## Crystals of space group P4/nmm: elastic constant C33, shear modulus and elastic constant C11

I calculated the elastic constant C33, shear modulus and elastic constant C11 of 10 crystals of space group P4/nmm with PET-MAD-S 1.6, using UPET 0.3.1, and collected the results in the table below.

| crystal | C33 (GPa) | shear modulus (GPa) | C11 (GPa) |
|---|---|---|---|
| WSe3 | 13 | 14.02 | 95 |
| CaCd3Ge | 90 | 15.39 | 67 |
| WS3 | 30 | 23.57 | 136 |
| ZrPdPb2 | 116 | 24.32 | 96 |
| NbPd | 243 | 32.89 | 207 |
| ThBrN | 41 | 39.08 | 161 |
| NbSiC | 362 | 62.15 | 314 |
| WMoO6 | 107 | 77.00 | 291 |
| WO3 | 157 | 85.62 | 309 |
| ZrHfN2 | 492 | 133.01 | 384 |

As a rule, the elastic constant C11 is higher where the shear modulus is higher, though not in every case. Compare CaCd3Ge with WSe3. With 15.39 GPa against 14.02 GPa, CaCd3Ge has a higher shear modulus, yet its elastic constant C11 of 67 GPa is lower than the 95 GPa of WSe3.